Table of distance to the site's neighbours and maximum atomic spin moment for point defects in crystals that contain oxygen

The following table contains calculated distance to the site's neighbours and maximum atomic spin moment for 18 point defects in crystals that contain oxygen. The calculations were done with PBEsol in VASP 6.6.1.

```
crystal,crystal structure,defect,mean distance to neighbours (Å),max. spin moment of an atom (μB)
LaFeO3,R-3c,25% Cd,2.582,2.68
HfO2,P4_2/nmc,"La-doped, cell of 24 atoms",2.411,0.09
CaCr2O4,spinel,"Pt-doped, cell of 28 atoms",2.316,2.84
Mg5ZnO6,Cmmm,"Au-doped, cell of 48 atoms",2.276,0.49
ZnIn4CdO8,F-43m,6.25% N,2.161,0.41
MgSe2O5,Pbcn,"In-doped, cell of 32 atoms",2.052,0.23
La2SiO5,P2_1/c,"In-doped, cell of 32 atoms",2.036,0.27
NbPO5,P4/nmm,"Hf-doped, cell of 28 atoms",2.021,0.31
Zr3HfO8,Pmm2,"Nb-doped, cell of 24 atoms",2.003,0.72
Ta3VO10,Amm2,10% N,1.962,0.46
Ba2NbFeO6,P4/mmm,8.33% N,1.958,3.04
SiO2,I-4m2,10% Ag,1.956,0.14
Si3SnO8,Cmmm,"N-doped, cell of 48 atoms",1.870,0.57
Na2CdSiO4,C222_1,"Ga-doped, cell of 32 atoms",1.846,0.13
TiSiO4,P2,"Ga-doped, cell of 36 atoms",1.823,0.14
LiV2O5,Pnma,"Mo-doped, cell of 32 atoms",1.784,1.09
MgV2O6,C2/m,8.33% N,1.734,0.52
ZrHfSi2O8,I-4m2,"B-doped, cell of 36 atoms",1.493,0.17
```

For these crystals, knowing the distance to the site's neighbours says little about the maximum atomic spin moment. The distance to the site's neighbours of Ba2NbFeO6 with 8.33% N (1.958 Å) is close to that of SiO2 with 10% Ag (1.956 Å), whereas the maximum atomic spin moment is 3.04 μB for Ba2NbFeO6 with 8.33% N and 0.14 μB for SiO2 with 10% Ag.